# Minimum direct gap and surface energy of films that contain oxygen

The minimum direct gap and surface energy shown here were calculated for 16 films that contain oxygen with the unnamed code at the r2SCAN+D3(BJ) level.

| crystal | crystal structure | film | minimum direct gap (eV) | surface energy (J/m²) |
|---|---|---|---|---|
| LiTaO3(11-20) | R3c | 5.1 Å | 4.457 | 1.407 |
| Nb2O5(010) | Pmmn | 12.9 Å | 2.679 | 0.934 |
| ThGeO4(110) | I4_1/amd | 12.8 Å | 4.188 | 1.339 |
| CaRu2O6(11-20) | P-31m | 10.4 Å | 0.302 | 1.050 |
| SiO2(110) | rutile | 8.9 Å | 4.472 | 1.813 |
| Mg2V2O7(110) | C2/m | 5.0 Å | 3.185 | 0.809 |
| Na2Be2O3(001) | P2_1/c | 4.9 Å | 3.717 | 1.145 |
| KClO3(11-20) | R3m | 11.4 Å | 5.734 | 0.266 |
| SrO2(100) | Cmcm | 12.9 Å | 2.983 | 0.535 |
| ZrTiO4(100) | I-4m2 | 9.7 Å | 3.080 | 1.054 |
| MgZnO2(010) | C2/m | 7.5 Å | 1.415 | 2.384 |
| Ga2O3(100) | Pbcn | 7.4 Å | 3.174 | 1.559 |
| RbSrCO3F(11-20) | P-6m2 | 5.3 Å | 4.229 | 0.585 |
| Ag2CO3(001) | P2_1/m | 4.9 Å | 2.220 | 0.682 |
| CO2(001) | P4_12_12 | 12.7 Å | 6.478 | −0.404 |
| Ga2SiGeO7(010) | Cm | 12.2 Å | 3.086 | 1.698 |

Compared crystal by crystal, minimum direct gap and surface energy follow no recognizable pattern.